### Crystals of two elements and their maximum zone-centre phonon frequency without LO shift, volume per atom and density

For 14 crystals of two elements I have computed the maximum zone-centre phonon frequency without LO shift, volume per atom and density with PBEsol+U, using VASP. The results are collected in the table below. The mean atomic mass is derived from the formula of each crystal and not from the calculations.

\begin{tabular}{lrrrrr}
\hline
crystal & structure & max. phonon at Γ, no LO shift (cm⁻¹) & volume per atom (Å³) & mean atomic mass (u) & density (g/cm³) \\
\hline
ScAl & CsCl type & 290.5 & 18.73 & 36 & 3.19 \\
ScAg & CsCl type & 167.1 & 19.39 & 76 & 6.54 \\
MgO & wurtzite & 526.2 & 11.83 & 20 & 2.83 \\
TiAl & CsCl type & 322.9 & 15.72 & 37 & 3.95 \\
ZnO & wurtzite & 546.5 & 11.17 & 41 & 6.05 \\
CdAg & CsCl type & 138.7 & 18.17 & 110 & 10.06 \\
MnAl & CsCl type & 346.6 & 12.37 & 41 & 5.50 \\
TiO2 & I4\_1/amd & 642.2 & 11.63 & 27 & 3.80 \\
LaAg & CsCl type & 104.0 & 26.39 & 123 & 7.76 \\
MgCd & CsCl type & 184.9 & 20.59 & 68 & 5.51 \\
GdAg & CsCl type & 109.7 & 23.53 & 133 & 9.35 \\
MgSc & CsCl type & 266.3 & 22.63 & 35 & 2.54 \\
LiAg & CsCl type & 343.8 & 14.90 & 57 & 6.40 \\
CdO & wurtzite & 435.5 & 16.29 & 64 & 6.54 \\
\hline
\end{tabular}

By and large, volume per atom and maximum zone-centre phonon frequency without LO shift run against each other in this table. I note an exception in MgSc and CdAg. Although MgSc has a larger volume per atom (22.63 Å³) than CdAg (18.17 Å³), its maximum zone-centre phonon frequency without LO shift of 266.3 cm⁻¹ is higher than the 138.7 cm⁻¹ found for CdAg. I have separated the 4 crystals that contain oxygen from the rest. Their mean maximum zone-centre phonon frequency without LO shift is 537.6 cm⁻¹, against 227.4 cm⁻¹ for the others. Of the crystals in the table, TiO2 has the highest maximum zone-centre phonon frequency without LO shift, 642.2 cm⁻¹, and LaAg the lowest, 104.0 cm⁻¹.